Crystals of space group P4/mmm: elastic constant C33, longitudinal speed of sound, elastic constant C12 and Poisson's ratio

The table lists the elastic constant C33, longitudinal speed of sound, elastic constant C12 and Poisson's ratio of 13 crystals of space group P4/mmm, calculated with PBE in VASP.

| crystal | C33 (GPa) | longitudinal speed of sound (km/s) | C12 (GPa) | Poisson's ratio |
|---|---|---|---|---|
| NiCu | 214 | 5.301 | 89.8 | 0.34 |
| Al3Ni2Rh | 223 | 6.477 | 125.1 | 0.30 |
| ZnPt | 211 | 4.204 | 96.9 | 0.34 |
| SrHfAl2O6 | 350 | 7.390 | 139.8 | 0.22 |
| Ba2TaInO6 | 204 | 5.679 | 86.2 | 0.26 |
| VRuSi2 | 334 | 6.617 | 170.5 | 0.36 |
| SnPbTe2 | 110 | 3.240 | 41.9 | 0.23 |
| Na2ClF | 63 | 4.910 | 19.9 | 0.24 |
| NaLaZr2O6 | 316 | 7.059 | 62.7 | 0.29 |
| BaMg4Si3 | 101 | 6.122 | 23.7 | 0.18 |
| ScH2F | 262 | 7.153 | 4.2 | 0.29 |
| TaNbSi2 | 371 | 5.488 | 181.9 | 0.32 |
| RbKBr2 | 36 | 2.645 | 4.2 | 0.31 |

- SrHfAl2O6 had the highest longitudinal speed of sound in the table (7.390 km/s), and RbKBr2 had the lowest longitudinal speed of sound (2.645 km/s).
- A higher elastic constant C33 generally went together with a higher longitudinal speed of sound.
- TaNbSi2 was an exception when compared with ScH2F. Its elastic constant C33 was higher, 371 GPa against 262 GPa, and yet its longitudinal speed of sound was lower, 5.488 km/s against 7.153 km/s.
- Of the entries, 3 contain oxygen. Their mean longitudinal speed of sound was 6.709 km/s, compared with 5.216 km/s for the others.